## Computed lattice parameter a, formation energy and lattice parameter b of crystals of space group P2/m that contain fluorine

We calculated the lattice parameter a, formation energy and lattice parameter b of 6 crystals of space group P2/m that contain fluorine. The method was r2SCAN, and the program was VASP 6.6.1. The results are in the table. The mean atomic mass was not a result of the calculations. It followed from the formula.

| crystal | mean atomic mass (u) | a (Å) | formation energy (eV/atom) | b (Å) |
|---|---|---|---|---|
| BaSiF6 | 34.9 | 4.62 | -2.917 | 3.45 |
| BaSnF6 | 46.3 | 4.58 | -3.005 | 3.73 |
| BaTiF6 | 37.4 | 4.56 | -3.482 | 3.59 |
| NbCuBr2F | 67.1 | 4.10 | -0.867 | 3.30 |
| VCuI2F | 77.5 | 4.07 | -1.068 | 3.90 |
| VCuBr2F | 58.7 | 4.02 | -1.295 | 3.65 |

The lattice parameter a was largest for BaSiF6 (4.62 Å) and smallest for VCuBr2F (4.02 Å). A higher mean atomic mass generally went with a smaller lattice parameter a. This was a tendency, not a strict rule.

The tendency failed for BaSnF6 and BaTiF6. BaSnF6 had a higher mean atomic mass (46.3 u against 37.4 u). But its lattice parameter a of 4.58 Å was larger than the 4.56 Å of BaTiF6. Among the crystals that contain copper, 3 in all, the lattice parameter a averaged 4.06 Å. The remaining crystals averaged 4.59 Å.